Density and shear modulus for crystals that contain calcium, as calculated

Calculations with PET-OMat-S in UPET 0.3.1 give the density and shear modulus for the 13 crystals that contain calcium in the table below.

\begin{tabular}{lrrr}
\hline
crystal & structure & density (g/cm³) & shear modulus (GPa) \\
\hline
CaLiZr2Pt12 & I4/mmm & 16.4 & 74.6 \\
CaPt2 & cubic Laves & 12.5 & 52.6 \\
CaCuBi & P6\_3mc & 7.1 & 28.6 \\
Ba2Ca2HgPd3O8 & P4/mmm & 6.3 & 28.0 \\
Ca3Ag3AsP2 & P3 & 5.2 & 38.4 \\
BaCaMo2O8 & I-4 & 4.4 & 23.2 \\
Sr4Ca4Ge3Sn & Pm & 3.7 & 19.5 \\
Na3CaYTe4 & P-43m & 3.4 & 6.2 \\
CaZrAl8 & C2/m & 3.0 & 31.1 \\
SrCaAl7Ge & P4mm & 3.0 & 17.2 \\
CsCaCl3 & cubic perovskite & 2.8 & 13.3 \\
CaAs2C & R-3m & 2.7 & 4.7 \\
CaLi3MnP3 & R-3 & 2.4 & 26.8 \\
\hline
\end{tabular}

The density is highest for CaLiZr2Pt12, at 16.4 g/cm³, and lowest for CaLi3MnP3, at 2.4 g/cm³. If we compare two crystals, the one with the higher density will in most cases also have the higher shear modulus. Na3CaYTe4 and CaLi3MnP3 go against the tendency. Although the density of Na3CaYTe4 is higher (3.4 g/cm³ versus 2.4 g/cm³), its shear modulus is lower than that of CaLi3MnP3 (6.2 GPa versus 26.8 GPa). A further exception is found for BaCaMo2O8 and CaZrAl8. The density of BaCaMo2O8 is higher (4.4 g/cm³ against 3.0 g/cm³), but its shear modulus of 23.2 GPa is lower than the 31.1 GPa of CaZrAl8.